# Ionisation energy, band gap and electron affinity of films with (11-20) faces

Listed below are the ionisation energy, band gap and electron affinity of 9 films with (11-20) faces. All values were obtained from PBEsol+D3 calculations in GPAW. The calculations used crystal structures that had been relaxed with PBEsol.

| crystal | crystal structure | film | ionisation energy (eV) | band gap (eV) | electron affinity (eV) |
|---|---|---|---|---|---|
| Cd2HgTe2Se(11-20) | P3m1 | 9.0 Å | 5.262 | 1.060 | 4.20 |
| Ga3AsP2(11-20) | P3m1 | 5.8 Å | 5.287 | 0.262 | 5.02 |
| Ga3SbAsP(11-20) | P3m1 | 6.1 Å | 4.957 | 0.191 | 4.77 |
| AlGaPN(11-20) | P3m1 | 7.0 Å | 5.360 | 1.088 | 4.27 |
| Cd2PI(11-20) | P3m1 | 10.9 Å | 5.007 | 0.969 | 4.04 |
| In2BAs3(11-20) | P3m1 | 8.0 Å | 4.758 | 0.682 | 4.08 |
| BeO(11-20) | wurtzite | 8.1 Å | 7.160 | 6.702 | 0.46 |
| AlGaInAs3(11-20) | P3m1 | 4.1 Å | 5.371 | 1.656 | 3.71 |
| AlGaAsN(11-20) | P3m1 | 3.6 Å | 5.519 | 2.259 | 3.26 |

A larger electron affinity is mostly accompanied by a smaller band gap in this table. One deviation concerns AlGaPN(11-20) and Cd2PI(11-20): with 4.27 eV against 4.04 eV, AlGaPN(11-20) has the larger electron affinity, yet its band gap, 1.088 eV, is larger than the 0.969 eV of Cd2PI(11-20). Grouping the table by whether the crystals contain phosphorus gives a mean electron affinity of 4.52 eV for those 4 crystals and 3.14 eV for the others. The electron affinity ranges from 0.46 eV for BeO(11-20) to 5.02 eV for Ga3AsP2(11-20).